Data brief on crystals that contain sulfur: band gap, formation energy and volume per atom

I ran WC calculations in ABINIT 10.8.3 on 6 crystals that contain sulfur, and the table below collects their band gap, formation energy and volume per atom.

```
crystal  structure  band gap (eV)  formation energy (eV/atom)  volume per atom (Å³)
AgOsS3         R3c           0.00                       -0.03                 17.50
GeS      rock salt           0.00                       -0.29                 19.13
CdZnS2        P3m1           1.27                       -0.70                 21.89
CdZnS2         R3m           1.22                       -0.70                 21.89
CdZnS2       P-4m2           1.33                       -0.71                 21.84
ZrS2      fluorite           0.00                       -1.37                 19.81
```

Averaged over the 3 crystals that contain cadmium, the volume per atom is 21.87 Å³, against 18.81 Å³ for the rest. Crystals with a larger band gap mostly have a larger volume per atom as well, though not in every case. Compare CdZnS2 (P-4m2) with CdZnS2 (R3m): CdZnS2 (P-4m2) has the larger band gap (1.33 eV versus 1.22 eV), but a volume per atom (21.84 Å³) that is smaller than that of CdZnS2 (R3m) (21.89 Å³).